Band gap and mean nearest-neighbour distance for crystals of space group Fmm2 that contain germanium

VASP calculations with r2SCAN gave the band gap and mean nearest-neighbour distance of the 11 crystals of space group Fmm2 that contain germanium tabulated below.

```
crystal,band gap (eV),mean nearest-neighbour distance (Å)
NbW2Si4Ge2,0.000,2.6409
Mo3Si4Ge2,0.000,2.5956
Cu2HgGeTe2S2,0.000,2.4229
Ta3Si4Ge2,0.000,2.6906
W2MoSi4Ge2,0.000,2.5965
W3Si5Ge,0.000,2.5900
Ta2W3Si8Ge2,0.000,2.6393
Mg2Ge2SeC2S,0.776,2.1244
Si3Ge,0.333,2.3620
Ta10Si3Ge3,0.000,2.5971
Lu3GeN3O2,3.011,2.0226
```

The mean nearest-neighbour distance is largest for Ta3Si4Ge2 and smallest for Lu3GeN3O2, at 2.6906 Å and 2.0226 Å. Where the band gap is larger, the mean nearest-neighbour distance is mostly smaller.